Table of density of states near the Fermi level and defect formation energy for aluminium vacancies

Using Quantum ESPRESSO with PBEsol, density of states near the Fermi level and defect formation energy were calculated for 13 aluminium vacancies. The table gives the results.

| crystal | crystal structure | defect | DOS within 0.4 eV of the Fermi level (states/eV per atom) | defect formation energy (eV) |
|---|---|---|---|---|
| YAl8Cu4 | I4/mmm | Al vacancy (10-fold site), cell of 25 atoms | 0.267 | 0.72 |
| AlCu3 | Pmmn | Al vacancy, cell of 31 atoms | 0.311 | 2.14 |
| Al2Cu | antifluorite | Al vacancy, cell of 23 atoms | 0.334 | 2.15 |
| Al7Cu | C2/m | Al vacancy (site 2 of 4), cell of 31 atoms | 0.386 | 0.72 |
| Ta2AlC | P6_3/mmc | Al vacancy, cell of 31 atoms | 0.393 | 3.32 |
| Al4CoNiRu2 | R-3m | Al vacancy (8-fold site), cell of 31 atoms | 0.411 | 3.67 |
| Al4Ni3Pt | P4/mmm | Al vacancy (13-fold site), cell of 31 atoms | 0.442 | 1.98 |
| AlMo3 | Pm-3n | Al vacancy, cell of 31 atoms | 0.458 | 2.93 |
| Al2Ni | P-3m1 | Al vacancy, cell of 26 atoms | 0.466 | 1.37 |
| AlNi | CsCl type | Al vacancy, cell of 31 atoms | 0.471 | 1.44 |
| AlTc2 | I4/mmm | Al vacancy, cell of 26 atoms | 0.526 | 3.41 |
| Ba3Al2Si2 | Immm | Al vacancy, cell of 34 atoms | 0.560 | 1.53 |
| Sr3AlO | Pm-3m | Al vacancy, cell of 39 atoms | 0.588 | 0.73 |

The defect formation energy hardly separates the Al vacancy in Al7Cu (0.72 eV) from the Al vacancy in Sr3AlO (0.73 eV), yet the density of states near the Fermi level does: 0.386 states/eV per atom against 0.588 states/eV per atom. Within this set, the density of states near the Fermi level cannot be read off from the defect formation energy. For these neutral defects, energies are taken with atoms exchanged with the pure elements.